Films that contain nitrogen: electron affinity, ionisation energy and minimum direct gap

Calculations with PBE in CP2K 2026.2 gave the electron affinity, ionisation energy and minimum direct gap of 13 films that contain nitrogen. The table shows the results. The geometries come from an earlier relaxation with PBEsol.

```
crystal          crystal structure    film  electron affinity (eV)  ionisation energy (eV)  minimum direct gap (eV)
Ge2N2O(010)                 Cmc2_1   8.7 Å                     4.7                   6.531                     1.86
AlN(110)               zinc blende   6.2 Å                     3.3                   5.779                     2.71
GaN(10-10)                wurtzite   5.5 Å                     3.8                   5.720                     1.99
AlGa2N3(010)                  Imm2   4.7 Å                     4.0                   5.314                     1.79
B2PN(11-20)                   P3m1   5.8 Å                     4.4                   5.304                     1.11
TiSiN2O(010)                    Cc  11.6 Å                     3.4                   5.244                     1.85
ScInPN(11-20)                  R3m   5.6 Å                     3.8                   4.841                     1.13
ScAlN2(110)                 P4/mmm  10.7 Å                     2.4                   3.678                     1.31
YAlN2(11-20)                  P3m1   3.5 Å                     1.8                   3.646                     1.87
Y2ScGaN4(11-20)                R3m   6.6 Å                     2.0                   3.338                     1.37
Sr3GaN3(0001)               P6_3/m   5.4 Å                     2.4                   3.266                     0.94
Y3AlN4(11-20)                 R-3m   5.0 Å                     2.8                   3.059                     0.26
YSc2N3(110)                 I4/mmm   4.6 Å                     2.5                   2.900                     0.35
```

The minimum direct gap tends to follow the ionisation energy. When the ionisation energy is higher, the minimum direct gap is mostly larger. B2PN(11-20) and YAlN2(11-20) break the pattern. The ionisation energy is 5.304 eV for B2PN(11-20) and 3.646 eV for YAlN2(11-20). The minimum direct gap is 1.11 eV for B2PN(11-20) and 1.87 eV for YAlN2(11-20), so that of B2PN(11-20) is smaller. Ge2N2O(010) and GaN(10-10) are another exception. Ge2N2O(010) has the higher ionisation energy, with 6.531 eV against 5.720 eV. Yet its minimum direct gap is smaller than that of GaN(10-10), with 1.86 eV against 1.99 eV. A mean minimum direct gap of 0.96 eV holds for the 4 crystals that contain yttrium. The other crystals have a mean minimum direct gap of 1.63 eV. The minimum direct gap is largest for AlN(110), at 2.71 eV. It is smallest for Y3AlN4(11-20), at 0.26 eV.